Here you will find 7 crystals of space group Pmmm with their volume per atom and net spin moment per atom, each value calculated using PW91 as implemented in SIESTA 5.4.2.

\begin{tabular}{lrr}
\hline
crystal & volume per atom (Å³) & net moment per atom (μB) \\
\hline
MnFeNi2 & 11.497 & 0.0 \\
V3WO8 & 10.430 & 0.4 \\
MnNiPdPt & 13.983 & 1.2 \\
Ti2VWO8 & 10.792 & 0.2 \\
Co2NiIr & 11.973 & 1.1 \\
FeCoNiPt & 12.517 & 1.4 \\
MnFePt2 & 14.407 & 0.0 \\
\hline
\end{tabular}

The volume per atom spans a range from 10.430 Å³ for V3WO8 up to 14.407 Å³ for MnFePt2, which mark the smallest and largest values in the set. In this table the net spin moment per atom and the volume per atom show no clear relation to each other. The 3 crystals that contain platinum have a mean volume per atom of 13.636 Å³. The others average 11.173 Å³. These results do not show that every listed crystal can be made. Several may exist only on paper.